The table below gathers 18 point defects in crystals that contain tin and gives their density of states near the Fermi level and defect formation energy, all calculated with PBEsol in GPAW.

\begin{tabular}{lrrrr}
\hline
crystal & crystal structure & defect & DOS within 0.4 eV of the Fermi level (states/eV per atom) & defect formation energy (eV) \\
\hline
Si4Ge3Sn2C3 & Pmm2 & C-on-Sn antisite, cell of 24 atoms & 0.11 & 3.49 \\
SnGeSiC & R3m & Ge interstitial, cell of 29 atoms & 0.13 & 3.72 \\
Si4SnC & Imm2 & Si vacancy (site 2 of 4), cell of 29 atoms & 0.14 & -0.44 \\
Si3Ge2Sn2C3 & P3m1 & Li interstitial, cell of 31 atoms & 0.14 & 0.55 \\
Si3GeSnC3 & P3m1 & Cu interstitial, cell of 33 atoms & 0.15 & 1.01 \\
MgCu4Sn & F-43m & H interstitial, cell of 25 atoms & 0.16 & 0.44 \\
Li2CdGe2Sn & R3m & Li vacancy (10-fold site), cell of 23 atoms & 0.19 & 1.13 \\
Si5GeSnC5 & P3m1 & C vacancy (site 3 of 5), cell of 35 atoms & 0.22 & 2.49 \\
Si2GeSnC2 & P3m1 & Sn vacancy, cell of 23 atoms & 0.23 & 3.70 \\
Si2Sn3 & R-3m & Sn vacancy (site 3 of 3), cell of 29 atoms & 0.23 & 1.21 \\
Ge11Sn5 & Pmm2 & Sn vacancy (site 2 of 3), cell of 31 atoms & 0.25 & 2.09 \\
Ge3Sn & R3m & Sn vacancy, cell of 27 atoms & 0.26 & 1.97 \\
Cu2AgSn & Cmcm & Ag-on-Cu antisite, cell of 32 atoms & 0.28 & 0.12 \\
HfSnTe2S2 & Imma & Sn-on-Te antisite, cell of 24 atoms & 0.31 & 0.71 \\
In3Au2Sn & R3m & Au-on-In antisite (site 1 of 3), cell of 24 atoms & 0.35 & 0.41 \\
Fe3Sn & Fm-3m & Sn vacancy, cell of 31 atoms & 0.76 & 0.78 \\
FeRu2Sn & Heusler & Fe-on-Sn antisite, cell of 32 atoms & 0.82 & 1.13 \\
Nb6InSn & Pm-3 & In-on-Sn antisite, cell of 32 atoms & 1.23 & 0.82 \\
\hline
\end{tabular}

No consistent relation between the defect formation energy and the density of states near the Fermi level emerges from these values. The density of states near the Fermi level spans a range from 0.11 states/eV per atom for the C-on-Sn antisite in Si4Ge3Sn2C3 up to 1.23 states/eV per atom for the In-on-Sn antisite in Nb6InSn. Each defect is neutral, and its energy is given for atoms traded with the pure elements.